The table lists the density of states near the Fermi level and work function of 8 films with (001) faces, calculated with LDA in VASP. Before these calculations, the structures had been relaxed with r2SCAN.

| crystal | crystal structure | film | DOS within 0.2 eV of the Fermi level (states/eV per atom) | work function (eV) |
|---|---|---|---|---|
| IrW(001) | Pmma | 14.4 Å | 0.8 | 5.4 |
| PaC2(001) | I4/mmm | 15.2 Å | 1.0 | 4.7 |
| HfTa2Si6(001) | C222 | 19.9 Å | 0.4 | 4.4 |
| Mo(001) | bcc | 11.0 Å | 1.0 | 4.2 |
| Ti2MoSi6(001) | C222 | 12.9 Å | 0.6 | 3.9 |
| TiNbN2(001) | I4_1/amd | 8.6 Å | 0.5 | 3.3 |
| YS(001) | rock salt | 21.8 Å | 0.4 | 2.8 |
| Ba2PdO3(001) | Immm | 6.6 Å | 0.2 | 2.6 |

Of all entries, the work function of IrW(001) was largest (5.4 eV), and that of Ba2PdO3(001) was smallest (2.6 eV). As a tendency, the density of states near the Fermi level was higher for crystals with a larger work function. Against this tendency, the density of states near the Fermi level of HfTa2Si6(001) (0.4 states/eV per atom) was lower than that of Ti2MoSi6(001) (0.6 states/eV per atom), even though its work function was larger (4.4 eV against 3.9 eV).